The table lists the elastic constant C11, Poisson's ratio, elastic constant C33 and elastic constant C44 of 6 crystals of space group P3m1 that contain iodine. All values were calculated with rVV10 in the unnamed code.

| crystal | C11 (GPa) | Poisson's ratio | C33 (GPa) | C44 (GPa) |
|---|---|---|---|---|
| Sn3I5Br | 28 | 0.316 | 24.2 | 7.07 |
| PbI2 | 28 | 0.307 | 24.0 | 8.93 |
| PTeI | 73 | 0.259 | 36.9 | 13.87 |
| Ge3I5Br | 40 | 0.294 | 28.8 | 6.82 |
| AsTeI | 65 | 0.264 | 35.7 | 13.64 |
| Pb3I5Br | 28 | 0.318 | 23.7 | 7.84 |

The elastic constant C11 and the Poisson's ratio tend to move in opposite directions. This holds for most entries. The mean elastic constant C11 is 32 GPa for the 3 crystals that contain bromine. For the rest it is 55 GPa.